On the density and volume per atom of crystals that contain palladium

We calculated the density and volume per atom of 9 crystals that contain palladium with r2SCAN, using the unnamed code, and the results are given below. The mean atomic mass needed no calculation beyond the formula.

| crystal | structure | mean atomic mass (u) | density (g/cm³) | volume per atom (Å³) |
|---|---|---|---|---|
| YPd2Ge2 | I4/mmm | 89.4 | 8.15 | 18.2 |
| ScPd2Sn | Heusler | 94.1 | 8.94 | 17.5 |
| NiPd5Sn8 | P1 | 110.0 | 9.07 | 20.1 |
| Pd3Sn4 | C2/m | 113.4 | 9.15 | 20.6 |
| FePd3 | P4/mmm | 93.8 | 10.82 | 14.4 |
| NbPd2 | Immm | 101.9 | 10.87 | 15.6 |
| LuPd2Sn | Heusler | 126.6 | 11.36 | 18.5 |
| PdRu | WC type | 103.7 | 12.18 | 14.1 |
| AuPd | P4/mmm | 151.7 | 15.47 | 16.3 |

As a tendency, crystals with a higher mean atomic mass also showed a higher density. This did not hold for NiPd5Sn8 and FePd3. NiPd5Sn8 had a higher mean atomic mass (110.0 u, against 93.8 u for FePd3), and yet its density was lower: 9.07 g/cm³ against 10.82 g/cm³. With a volume per atom of 20.1 Å³ against 14.4 Å³, NiPd5Sn8 ended up less dense than FePd3 despite its heavier atoms. The density ranged from 8.15 g/cm³ for YPd2Ge2 to 15.47 g/cm³ for AuPd.